Crystals of three elements: elastic constant C12, elastic constant C33, elastic constant C11 and elastic constant C13

Here are elastic constant C12, elastic constant C33, elastic constant C11 and elastic constant C13 for 16 crystals of three elements. None of these are measured. They were calculated with PET-MAD-S 1.6 in UPET 0.3.1.

| crystal | structure | C12 (GPa) | C33 (GPa) | C11 (GPa) | C13 (GPa) |
|---|---|---|---|---|---|
| Rb5AuSe3 | P-62m | 19.50 | 18.9 | 25.6 | -0.12 |
| Hg2AsI | R3m | 31.42 | 40.0 | 54.2 | 10.14 |
| InB2P3 | P3m1 | 64.74 | 51.6 | 212.2 | 11.21 |
| WS2O | P6/mmm | 56.10 | 410.0 | 199.8 | 18.04 |
| La2Be3Sb4 | P-6m2 | 46.02 | 82.6 | 88.5 | 21.44 |
| CuBiCl4 | R-3m | 28.13 | 33.0 | 37.1 | 27.09 |
| In2TeS | R-3m | 37.09 | 74.3 | 74.2 | 35.49 |
| Ga2TeS | R-3m | 45.57 | 93.2 | 89.6 | 39.81 |
| Cd4HgSe5 | I-4m2 | 29.52 | 58.2 | 71.7 | 42.20 |
| In2PN | P3m1 | 64.99 | 176.4 | 141.7 | 55.22 |
| Ti3W2Si3 | P6_3/mcm | 145.94 | 403.5 | 350.0 | 62.65 |
| Al3AsN2 | P3m1 | 74.75 | 289.8 | 192.8 | 100.76 |
| MoGeC2 | R3m | 84.85 | 360.0 | 300.5 | 131.52 |
| Sc5Al3N8 | P3m1 | 120.89 | 165.3 | 244.8 | 136.81 |
| HfGe5N8 | I-4 | 190.69 | 224.1 | 236.7 | 153.28 |
| ZrWN | P3m1 | 151.34 | 365.1 | 310.3 | 193.17 |

As a rule, a higher elastic constant C12 comes with a higher elastic constant C11. The rule is not strict. The tendency does not hold for In2PN and WS2O. The elastic constant C12 is 64.99 GPa for In2PN and 56.10 GPa for WS2O. The elastic constant C11 is 141.7 GPa for In2PN and 199.8 GPa for WS2O, so lower for In2PN. Al3AsN2 and InB2P3 are another exception. The elastic constant C12 of Al3AsN2 is higher, 74.75 GPa against 64.74 GPa. Yet its elastic constant C11 is lower: 192.8 GPa against 212.2 GPa. Ti3W2Si3 has the highest elastic constant C11, at 350.0 GPa. Rb5AuSe3 has the lowest, at 25.6 GPa. 3 crystals here contain tungsten. Their mean elastic constant C11 is 286.7 GPa. For the others, it is 136.1 GPa.